## Bismuth-doped crystals: change in volume per atom and distance to the site's neighbours

The table lists the change in volume per atom and distance to the site's neighbours of 12 bismuth-doped crystals. All values were calculated with PBE in the unnamed code.

| crystal | crystal structure | defect | change in volume (%) | mean distance to neighbours (Å) |
|---|---|---|---|---|
| Te | P3_221 | Bi-doped, cell of 27 atoms | −0.30 | 3.03 |
| MgCd4Te4S | Cm | Bi-doped, cell of 50 atoms | 0.30 | 2.87 |
| Si3Sn | C2/m | Bi-doped, cell of 32 atoms | 0.73 | 2.75 |
| HfTiNi2Sn2 | Pmn2_1 | Bi-doped, cell of 24 atoms | 0.79 | 2.91 |
| Cu2HgSnS4 | I-42m | Bi-doped, cell of 32 atoms | 1.44 | 2.67 |
| PdPtSiGe | P2_1/m | Bi-doped, cell of 32 atoms | 2.79 | 2.87 |
| Zn2SiGeAs4 | I-4 | Bi-doped, cell of 32 atoms | 2.81 | 2.78 |
| TaW3Si8 | I4/mmm | Bi-doped, cell of 24 atoms | 4.11 | 2.78 |
| TaWN2 | Pmm2 | Bi-doped, cell of 24 atoms | 4.14 | 2.47 |
| In2Ge2O7 | Fd-3m | Bi-doped, cell of 44 atoms | 4.30 | 2.23 |
| Si3Ge3N8 | Cc | Bi-doped, cell of 28 atoms | 4.71 | 2.16 |
| Ti3WO8 | Cmmm | Bi-doped, cell of 24 atoms | 6.52 | 2.29 |

Crystals with a larger change in volume per atom mostly have a smaller distance to the site's neighbours. Compare Bi-doped PdPtSiGe with Bi-doped Si3Sn. The change in volume per atom is larger for Bi-doped PdPtSiGe (2.79 % against 0.73 %). The distance to the site's neighbours is larger for Bi-doped PdPtSiGe (2.87 Å against 2.75 Å). This runs against the tendency. Bi-doped Te has the largest distance to the site's neighbours in the table, at 3.03 Å. Bi-doped Si3Ge3N8 has the smallest, at 2.16 Å.